This table reports the maximum gap near the Fermi level and maximum atomic spin moment of 11 point defects in crystals that contain oxygen, calculated with HSE06 using VASP 6.6.1. The geometries used here come from an earlier relaxation with r2SCAN.

```
crystal    crystal structure                                      defect  max. gap near the Fermi level (eV)  max. spin moment of an atom (μB)
MnNiHO3               Cmc2_1                Ni vacancy, cell of 23 atoms                               1.038                              3.70
CaNi4O8                 R-3m                   S-doped, cell of 26 atoms                               1.387                              1.70
TaVO5                 P2_1/m                                        5% N                               1.431                              0.54
Mn2CrO4                 C2/c                  Cl-doped, cell of 28 atoms                               1.492                              4.54
LaAlO3                  R-3c                  Ni-doped, cell of 70 atoms                               2.005                              0.91
MgZnO2                    Pm  Zn vacancy (site 2 of 3), cell of 23 atoms                               2.069                              0.53
LiLa2FeO6                R-3                  Ba-doped, cell of 40 atoms                               2.176                              2.75
AlCuO2                  R-3m                  Cd-doped, cell of 28 atoms                               2.493                              0.18
LuScB2O6                 R-3                Sc vacancy, cell of 39 atoms                               5.039                              0.35
BeO                 wurtzite                                     2.78% P                               5.270                              0.35
Sc2Si2O7                C2/m                  Sr-doped, cell of 33 atoms                               5.695                              0.28
```

Moving to entries with a larger maximum atomic spin moment, one usually finds that the maximum gap near the Fermi level is smaller. One deviation concerns Ba-doped LiLa2FeO6 and TaVO5 with 5% N, where the maximum atomic spin moment is larger for Ba-doped LiLa2FeO6 (2.75 μB, compared with 0.54 μB for TaVO5 with 5% N) but the maximum gap near the Fermi level of Ba-doped LiLa2FeO6 (2.176 eV) is larger than that of TaVO5 with 5% N (1.431 eV). Among these crystals, Sr-doped Sc2Si2O7 has the largest maximum gap near the Fermi level, 5.695 eV, and the Ni vacancy in MnNiHO3 the smallest maximum gap near the Fermi level, 1.038 eV.